Mean nearest-neighbour distance and band gap of crystals of three elements, calculated values

Calculated mean nearest-neighbour distance and band gap of 8 crystals of three elements are collected in the table. All values were obtained with PBEsol in VASP.

| crystal | structure | mean nearest-neighbour distance (Å) | band gap (eV) |
|---|---|---|---|
| TaAl3Ru2 | P4mm | 2.57 | 0.00 |
| Rb2SnAs2 | Ibam | 2.99 | 0.74 |
| AlCuAg2 | Cm | 2.60 | 0.00 |
| LaY2Se3 | Immm | 2.86 | 0.00 |
| MgGeP2 | P-4m2 | 2.39 | 0.21 |
| Al3GaSb4 | Cm | 2.66 | 0.72 |
| Al8As7P | P3m1 | 2.43 | 1.60 |
| Co2Ag3Ru | P2/m | 2.59 | 0.00 |

No systematic trend connects the band gap with the mean nearest-neighbour distance in the table.